# Crystals of space group F-43m: density of states near the Fermi level, volume per atom and density

r2SCAN+SOC calculations in the unnamed plane-wave code give the density of states near the Fermi level, volume per atom and density of the 8 crystals of space group F-43m listed here.

| crystal | DOS within 0.2 eV of the Fermi level (states/eV per atom) | volume per atom (Å³) | density (g/cm³) |
|---|---|---|---|
| LiScAuSn | 0.502 | 18.4 | 8.3 |
| LiInAuSn | 0.420 | 20.3 | 8.9 |
| Li2HgBi | 0.654 | 22.9 | 7.7 |
| Na2CdGe | 0.040 | 21.0 | 4.6 |
| Li2AuBi | 0.076 | 19.1 | 9.1 |
| LiZnAuSn | 0.219 | 17.3 | 9.3 |
| InCu2Ag | 0.256 | 15.4 | 9.4 |
| Na2CdPb | 0.116 | 25.1 | 6.0 |

InCu2Ag has the highest density, 9.4 g/cm³, and Na2CdGe the lowest, 4.6 g/cm³. The volume per atom mostly falls as the density rises: a higher density tends to mean a smaller volume per atom. Compare LiInAuSn with LiScAuSn: density 8.9 g/cm³ against 8.3 g/cm³, volume per atom 20.3 Å³ against 18.4 Å³. The density of LiInAuSn is higher, and still its volume per atom is larger. LiInAuSn takes up more room per atom than LiScAuSn and is still denser. Its atoms weigh 109 u on average, those of LiScAuSn only 92 u, and this difference in mass decides the density. The 5 crystals that contain lithium have a mean density of 8.7 g/cm³, the others one of 6.7 g/cm³.